# Table of ionisation energy and minimum direct gap for films that contain phosphorus

Below are the ionisation energy and minimum direct gap of 12 films that contain phosphorus. All values were calculated with SCAN in VASP. The structures had been relaxed beforehand with PBE.

| crystal | crystal structure | film | ionisation energy (eV) | minimum direct gap (eV) |
|---|---|---|---|---|
| Al4GaP5(11-20) | R3m | 3.9 Å | 6.23 | 2.6 |
| Al2PN(11-20) | P3m1 | 3.5 Å | 5.96 | 3.1 |
| BP(110) | zinc blende | 9.6 Å | 5.85 | 1.8 |
| Al2AsP(11-20) | R3m | 9.9 Å | 5.75 | 1.6 |
| Al2In3As4P(11-20) | R3m | 4.2 Å | 5.59 | 2.1 |
| Mg2PBr(11-20) | R3m | 4.2 Å | 5.52 | 2.5 |
| Al2Ga3As3P2(11-20) | R3m | 8.0 Å | 5.46 | 1.8 |
| AlGa2As2P(010) | Imm2 | 8.0 Å | 5.38 | 1.7 |
| InP(10-10) | wurtzite | 14.6 Å | 5.38 | 1.1 |
| Cd2P3Cl(001) | C2/c | 11.3 Å | 5.34 | 0.3 |
| In2PN(11-20) | P3m1 | 9.7 Å | 5.27 | 0.5 |
| GaInAsP(11-20) | R3m | 10.3 Å | 5.23 | 1.2 |

The ionisation energy ranged from 5.23 eV for GaInAsP(11-20) to 6.23 eV for Al4GaP5(11-20). A higher ionisation energy tended to go with a larger minimum direct gap.

BP(110) and Mg2PBr(11-20) went against this. BP(110) had the higher ionisation energy, 5.85 eV against 5.52 eV, but its minimum direct gap, 1.8 eV, was smaller than the 2.5 eV of Mg2PBr(11-20). The mean ionisation energy was 5.37 eV for the 4 crystals that contain indium, against 5.69 eV for the rest.